Elastic constant C12 and band gap of crystals of space group F-43m

We calculate the elastic constant C12 and band gap of 7 crystals of space group F-43m. We use r2SCAN and run the calculations in VASP 6.6.1. The table below shows the results. Mean atomic mass is a property of the formula. It is not an output of the calculations.

\begin{tabular}{lrrr}
\hline
crystal & mean atomic mass (u) & C12 (GPa) & band gap (eV) \\
\hline
NbAlCuPt & 94.63 & 185.9 & 0.0 \\
MnCoRhGe & 72.35 & 161.5 & 0.0 \\
TiMnIrGe & 91.91 & 161.4 & 0.5 \\
HfMnIrGe & 124.57 & 155.0 & 0.5 \\
ZrMnIrGe & 102.75 & 149.3 & 0.8 \\
Mg4HfSiO8 & 30.84 & 125.1 & 5.2 \\
TiSiO4 & 23.32 & 109.7 & 4.6 \\
\hline
\end{tabular}

As a rule, a higher elastic constant C12 comes with a smaller band gap. The rule is a tendency, not a law. An exception is Mg4HfSiO8 against TiSiO4. Its elastic constant C12 is higher (125.1 GPa against 109.7 GPa), yet its band gap is larger (5.2 eV against 4.6 eV).